## Maximum shift of a host atom, outward shift of the neighbours and defect formation energy of zinc vacancies: calculated values

Using MACE with MACE-MPA-0, I calculated the maximum shift of a host atom, outward shift of the neighbours and defect formation energy of 18 zinc vacancies, and these are the values.

\begin{tabular}{lrrrrr}
\hline
crystal & crystal structure & defect & max. shift of a host atom (Å) & mean outward shift of neighbours (Å) & defect formation energy (eV) \\
\hline
Zr4ZnGeC2 & P-6m2 & Zn vacancy, cell of 31 atoms & 0.079 & 0.00 & 1.514 \\
Mn2ZnSe4 & spinel & Zn vacancy, cell of 27 atoms & 0.081 & 0.00 & 0.876 \\
ZnCd3S4 & P-43m & Zn vacancy, cell of 31 atoms & 0.099 & -0.07 & 2.834 \\
TiZn & CsCl type & Zn vacancy, cell of 31 atoms & 0.105 & -0.11 & 1.849 \\
HfZn2 & cubic Laves & Zn vacancy, cell of 23 atoms & 0.108 & -0.10 & 1.758 \\
MgZnSn2O6 & R3 & Zn vacancy, cell of 39 atoms & 0.119 & 0.12 & 4.808 \\
ZnTe & zinc blende & Zn vacancy, cell of 31 atoms & 0.124 & -0.12 & 0.671 \\
ZnBeO2 & P3m1 & Zn vacancy, cell of 35 atoms & 0.131 & 0.02 & 3.952 \\
Zn3Cd2S5 & R3m & Zn vacancy (site 1 of 3), cell of 29 atoms & 0.144 & 0.03 & 3.538 \\
MgZnSiO4 & Imma & Zn vacancy, cell of 27 atoms & 0.148 & 0.07 & 4.163 \\
Zn5HgSe6 & Pm & Zn vacancy (site 1 of 5), cell of 23 atoms & 0.161 & -0.09 & 2.451 \\
Zn2TeSe & R3m & Zn vacancy (next to 3 Se and 1 Te), cell of 27 atoms & 0.170 & -0.03 & 1.769 \\
MgZnTe2 & P3m1 & Zn vacancy (site 2 of 2), cell of 31 atoms & 0.172 & -0.11 & 1.889 \\
MgZn4O5 & Cm & Zn vacancy (site 4 of 4), cell of 29 atoms & 0.210 & 0.20 & 4.538 \\
ZnGeO3 & R-3 & Zn vacancy, cell of 39 atoms & 0.233 & 0.08 & 4.497 \\
ZnO & R3m & Zn vacancy (site 1 of 4), cell of 31 atoms & 0.309 & 0.16 & 1.470 \\
MgZn2O3 & P31m & Zn vacancy (site 2 of 2), cell of 35 atoms & 0.332 & 0.21 & 4.212 \\
Mg2ZnCdO4 & P3m1 & Zn vacancy, cell of 31 atoms & 0.362 & 0.19 & 4.683 \\
\hline
\end{tabular}

The outward shift of the neighbours and the defect formation energy tend to go together: a larger outward shift of the neighbours mostly comes with a higher defect formation energy. The Zn vacancy in ZnO and the Zn vacancy in ZnCd3S4 go against this. The Zn vacancy in ZnO has the larger outward shift of the neighbours of the two (0.16 Å against -0.07 Å), but its defect formation energy of 1.470 eV is lower than the 2.834 eV of the Zn vacancy in ZnCd3S4.

I treat the defects as neutral and give their energies for exchange of atoms with the pure elements.